## Change in volume per atom, substitution energy and density of states near the Fermi level of point defects in crystals that contain silicon

For 7 point defects in crystals that contain silicon, the change in volume per atom, substitution energy and density of states near the Fermi level were calculated with PBEsol using the unnamed code and are given below.

| crystal | crystal structure | defect | change in volume (%) | substitution energy (eV) | DOS within 0.4 eV of the Fermi level (states/eV per atom) |
|---|---|---|---|---|---|
| WSi2 | I4/mmm | V-doped, cell of 27 atoms | 0.8 | 2.06 | 0.31 |
| TiSi2 | Cmcm | Ta-doped, cell of 30 atoms | 0.5 | 0.78 | 0.31 |
| CoSi2 | fluorite | Nb-doped, cell of 24 atoms | 2.8 | 0.75 | 0.39 |
| WMoSi2Ge2 | Amm2 | Mn-doped, cell of 36 atoms | −0.9 | 0.47 | 0.22 |
| Ni3Si | Cu3Au type | Cu-doped, cell of 32 atoms | 0.4 | 0.43 | 0.53 |
| ThLaPt4Si4 | Cmmm | Al-doped, cell of 30 atoms | 0.5 | 0.17 | 0.51 |
| Sc5Si3 | P6_3/mcm | Hf-doped, cell of 48 atoms | −0.2 | 0.17 | 0.71 |

In most cases, the substitution energy is lower where the density of states near the Fermi level is higher. One departure is seen for V-doped WSi2, whose density of states near the Fermi level of 0.31 states/eV per atom is higher than the 0.22 states/eV per atom of Mn-doped WMoSi2Ge2, while its substitution energy of 2.06 eV is higher than the 0.47 eV of Mn-doped WMoSi2Ge2. Only neutral defects are considered, and the exchange of atoms is taken to be with the pure elements.